MACE 0.3.16 calculations with MACE-MPA-0 gave the density and volume per atom of the 10 crystals of two elements tabulated below. Mean atomic mass is derived from composition and is not a calculated result.

```
crystal   structure  density (g/cm³)  volume per atom (Å³)  mean atomic mass (u)
VO2            Pnma             4.02                 11.42                  27.6
InNi2      P6_3/mmc             9.10                 14.12                  77.4
LaNi5        P6/mmm             8.32                 14.38                  72.1
Ni3Sn4         C2/m             8.43                 18.31                  93.0
HfGe           Cmcm            11.33                 18.40                 125.6
Zr3C           R-3c             6.29                 18.86                  71.4
NbTe      NiAs type             7.56                 24.21                 110.3
Si2Pb         I-4m2             5.43                 26.83                  87.8
NaTl      CsCl type             6.43                 29.36                 113.7
CaBi3    Cu3Au type             8.81                 31.43                 166.8
```

Of these crystals, CaBi3 has the largest volume per atom, at 31.43 Å³, and VO2 the smallest volume per atom, at 11.42 Å³. Mean atomic mass and volume per atom tend to rise together: a higher mean atomic mass mostly means a larger volume per atom. The tendency fails for HfGe compared with Si2Pb: mean atomic mass 125.6 u against 87.8 u, yet volume per atom 18.40 Å³ against 26.83 Å³, so its volume per atom is smaller despite its higher mean atomic mass. The 3 crystals that contain nickel have a mean volume per atom of 15.60 Å³, the others one of 22.93 Å³.